Computed surface energy and mean nearest-neighbour distance of films that contain tin

Given below: surface energy and mean nearest-neighbour distance of 15 films that contain tin. All values were calculated with PET-OMat-S, using UPET.

| crystal | crystal structure | film | surface energy (J/m²) | mean nearest-neighbour distance (Å) |
|---|---|---|---|---|
| VSnO4(100) | Cmmm | 6.5 Å | 0.77 | 1.9109 |
| Si2Ge2SnC(010) | Imm2 | 3.8 Å | 0.75 | 2.2947 |
| Ti2HgSn(110) | Pmmm | 9.7 Å | 0.94 | 2.8805 |
| Cs2SnI4Br2(110) | Imm2 | 13.7 Å | 0.02 | 3.0577 |
| Sn5Te4Se(11-20) | R-3m | 6.6 Å | 0.39 | 2.9427 |
| Sn3N4(0001) | P6_3/m | 3.4 Å | 0.79 | 2.0390 |
| PtSnSe4(110) | Imma | 5.4 Å | 0.39 | 2.5064 |
| SnC(001) | rock salt | 7.1 Å | 0.67 | 2.3229 |
| SnO2(100) | rutile | 9.5 Å | 1.11 | 2.0591 |
| ZnSnN2(11-20) | R3m | 5.1 Å | 1.27 | 1.9840 |
| InAg2Sn(010) | P2_1/m | 7.4 Å | 0.39 | 2.9416 |
| CoAg2Sn2(11-20) | P-6m2 | 6.6 Å | 0.81 | 2.6699 |
| ZnNiSn2(10-10) | P-3m1 | 11.0 Å | 0.73 | 2.5616 |
| SiSnC2(110) | I-42d | 10.1 Å | 2.23 | 1.9339 |
| InPdSn2(11-20) | P-3m1 | 8.9 Å | 0.45 | 2.7485 |

Surface energy and mean nearest-neighbour distance mostly run opposite: a higher surface energy usually means a smaller mean nearest-neighbour distance. Ti2HgSn(110) and SnC(001) go against this. Ti2HgSn(110) has the higher surface energy (0.94 J/m² against 0.67 J/m²), yet its mean nearest-neighbour distance is larger: 2.8805 Å against 2.3229 Å. Range of the surface energy: from 0.02 J/m² for Cs2SnI4Br2(110) to 2.23 J/m² for SiSnC2(110).